## Computed minimum direct gap and ionisation energy of films with (110) faces

The values below were calculated, not measured. They cover minimum direct gap and ionisation energy for 14 films with (110) faces and were obtained with PBEsol in GPAW 26.7.0.

| crystal | crystal structure | film | minimum direct gap (eV) | ionisation energy (eV) |
|---|---|---|---|---|
| MgCdS2(110) | P4/mmm | 15.9 Å | 1.2 | 4.8 |
| Cd5Te2S3(110) | – | 10 Å, Te at the surface | 0.9 | 4.9 |
| SnSe(110) | rock salt | 12.6 Å | 0.4 | 4.4 |
| RuS2(110) | Pa-3 | 3.9 Å | 0.3 | 4.9 |
| Rb4HCl3(110) | P4/mmm | 12.9 Å | 3.1 | 3.9 |
| BaTe(110) | rock salt | 7.4 Å | 0.9 | 3.6 |
| C(110) | diamond | 5.0 Å, H-capped | 2.3 | 3.5 |
| Ba2CaMoO6(110) | Fm-3m | 8.8 Å | 1.9 | 5.2 |
| Y2ScInN4(110) | P4mm | 11.9 Å | 0.9 | 3.6 |
| SrTe(110) | rock salt | 14.0 Å | 1.5 | 4.2 |
| SiO2(110) | – | 11 Å, O at the surface | 3.8 | 8.2 |
| In3SbAs2(110) | – | 13 Å, Sb at the surface | 0.3 | 4.5 |
| Zn2SO(110) | P4/mmm | 4.7 Å | 2.0 | 5.8 |
| ZnSe(110) | zinc blende | 11.9 Å | 1.7 | 5.7 |

Of the crystals listed, 3 contain oxygen. Their mean minimum direct gap was 2.6 eV, that of the others 1.2 eV. No clear relation between ionisation energy and minimum direct gap was found in this table.